The rows hold 9 crystals that contain selenium. Their mean nearest-neighbour distance, formation energy and density are calculated values, obtained with r2SCAN in VASP. The mean atomic mass is not a calculated result. It follows from the formula.

| crystal | mean nearest-neighbour distance (Å) | formation energy (eV/atom) | mean atomic mass (u) | density (g/cm³) |
|---|---|---|---|---|
| Lu3AsSe3 (R3m) | 2.765 | -1.70 | 119.53 | 8.31 |
| HfTi2Pb3Se9 (Cmmm) | 2.605 | -0.83 | 107.10 | 6.62 |
| MgAu2GeSe4 (I-42m) | 2.479 | -0.39 | 100.84 | 6.57 |
| SrCaSn2Se6 (Imm2) | 2.770 | -1.00 | 83.89 | 4.98 |
| Ge3SnSe4 (Pmmm) | 2.826 | -0.19 | 81.56 | 5.77 |
| Ga2Se3 (Cc) | 2.386 | -0.70 | 75.27 | 4.97 |
| MgZn3CdSe5 (Imm2) | 2.493 | -0.94 | 72.77 | 4.92 |
| Al2GaInSe4 (I222) | 2.576 | -0.54 | 69.30 | 4.60 |
| Zn5Se2S3 (I-4m2) | 2.372 | -0.92 | 58.10 | 4.65 |

- No crystal in the table exceeds Lu3AsSe3 in density, at 8.31 g/cm³. None falls below Al2GaInSe4, at 4.60 g/cm³.
- Crystals with a higher density tend to have a higher mean atomic mass.
- Ge3SnSe4 breaks the tendency. With 5.77 g/cm³, its density is higher than the 4.98 g/cm³ of SrCaSn2Se6. Its mean atomic mass of 81.56 u is lower than the 83.89 u of SrCaSn2Se6.
- The density of SrCaSn2Se6 is below that of Ge3SnSe4, though SrCaSn2Se6 has the heavier atoms. Each atom of SrCaSn2Se6 takes 27.99 Å³, against 23.46 Å³. Since density is mean atomic mass divided by volume per atom, that is the whole reason.